The table below lists the band gap and refractive index of 7 crystals that contain rubidium, calculated with PBEsol in Quantum ESPRESSO 7.5. Before these calculations, all structures were relaxed with PBE. The mean atomic mass follows from the chemical formula, so it does not depend on the calculations.

| crystal | structure | band gap (eV) | long-wavelength refractive index | mean atomic mass (u) |
|---|---|---|---|---|
| Rb2PtCl6 | Fm-3m | 1.844 | 1.758 | 64 |
| CsRbPtCl6 | F-43m | 1.922 | 1.738 | 70 |
| RbKHgO2 | I4mm | 2.022 | 1.748 | 71 |
| CsRbICl | P4mm | 3.975 | 1.577 | 95 |
| Rb3BrCl2 | P-3m1 | 4.270 | 1.643 | 68 |
| Rb2GeF6 | Fm-3m | 5.900 | 1.400 | 40 |
| CsRbGeF6 | F-43m | 5.923 | 1.411 | 45 |

For most pairs of crystals, the one with the higher refractive index has the smaller band gap. The comparison of RbKHgO2 with CsRbPtCl6 departs from the trend: the refractive index is 1.748 for RbKHgO2 and 1.738 for CsRbPtCl6, but the band gap is 2.022 eV and 1.922 eV, so RbKHgO2 has the larger value.

Averaged over the 4 crystals that contain chlorine, the refractive index is 1.679. For the remaining crystals the mean is 1.520. Of all entries, Rb2PtCl6 shows the highest refractive index and Rb2GeF6 the lowest, with values of 1.758 and 1.400. The calculations say nothing about whether these crystals can all be made. Some of them exist only on paper.